Surface energy and mean nearest-neighbour distance of films with (10-10) faces

Using UPET with PET-OMAD-S, I obtained surface energy and mean nearest-neighbour distance for 8 films with (10-10) faces. These are listed in the table.

```json
[
  {"crystal": "TiWC2(10-10)", "crystal structure": "R-3m", "film": "4.4 Å", "surface energy (J/m²)": 3.70, "mean nearest-neighbour distance (Å)": 2.004},
  {"crystal": "Pt2Si(10-10)", "crystal structure": "P-62m", "film": "5.6 Å", "surface energy (J/m²)": 1.83, "mean nearest-neighbour distance (Å)": 2.388},
  {"crystal": "MoSiC2(10-10)", "crystal structure": "P6_3mc", "film": "8.0 Å", "surface energy (J/m²)": 1.72, "mean nearest-neighbour distance (Å)": 1.875},
  {"crystal": "WN(10-10)", "crystal structure": "wurtzite", "film": "5.0 Å", "surface energy (J/m²)": 1.26, "mean nearest-neighbour distance (Å)": 1.927},
  {"crystal": "CuSn(10-10)", "crystal structure": "NiAs type", "film": "14.1 Å", "surface energy (J/m²)": 0.88, "mean nearest-neighbour distance (Å)": 2.557},
  {"crystal": "CuAuSb2(10-10)", "crystal structure": "P-3m1", "film": "7.4 Å", "surface energy (J/m²)": 0.47, "mean nearest-neighbour distance (Å)": 2.628},
  {"crystal": "GaSb(10-10)", "crystal structure": "wurtzite", "film": "14.9 Å", "surface energy (J/m²)": 0.45, "mean nearest-neighbour distance (Å)": 2.623},
  {"crystal": "BaMo3Se3(10-10)", "crystal structure": "P6_3/m", "film": "7.7 Å", "surface energy (J/m²)": 0.32, "mean nearest-neighbour distance (Å)": 2.696}
]
```

On the whole, a higher surface energy goes with a smaller mean nearest-neighbour distance in this table. This does not hold for TiWC2(10-10) and MoSiC2(10-10). Although TiWC2(10-10) has the higher surface energy (3.70 J/m² against 1.72 J/m²), its mean nearest-neighbour distance of 2.004 Å is larger than that of MoSiC2(10-10), 1.875 Å. Of all the crystals, TiWC2(10-10) has the highest surface energy, at 3.70 J/m², and BaMo3Se3(10-10) has the lowest, at 0.32 J/m².